### Calculated change in volume per atom and distance to the site's neighbours for point defects in crystals that contain indium

The table lists the change in volume per atom and distance to the site's neighbours of 10 point defects in crystals that contain indium, all calculated with PET-OMat-S in UPET 0.3.1.

```
crystal     crystal structure                                                              defect  change in volume (%)  mean distance to neighbours (Å)
Al2GaInN4               P-42m                                                            12.5% Zn                  1.31                             2.07
Ti2In5                 P4/mbm                                                            12.5% Zr                  1.20                             3.08
ScInO3                    R-3                                                              25% Ti                 -0.89                             2.06
YSc2InN4                 R-3m                                                               25% C                  2.61                             2.36
GaInP2                    R3m  Pb-doped, −1% biaxial strain in the (0001) plane, cell of 32 atoms                  0.65                             2.63
In6Sb2As3P               P3m1                                                            16.7% Hg                 -0.67                             2.94
GaIn2P3                  P3m1                                          Zn-doped, cell of 36 atoms                 -0.16                             2.46
Ga3InN4                  Amm2                   8.33% Pb, −0.5% biaxial strain in the (010) plane                  1.55                             2.22
Ca2In2O5                 Ima2                                          Sn-doped, cell of 36 atoms                  0.42                             2.03
InSb                    I-4m2                   12.5% Pb, +1.5% biaxial strain in the (001) plane                  1.69                             2.98
```

YSc2InN4 with 25% C reaches the largest change in volume per atom in the table (2.61 %), while ScInO3 with 25% Ti has the smallest (-0.89 %). Knowing the change in volume per atom of a crystal here says little about its distance to the site's neighbours. Averaged over the 3 crystals that contain nitrogen, the change in volume per atom is 1.82 %. The remaining crystals average 0.32 %.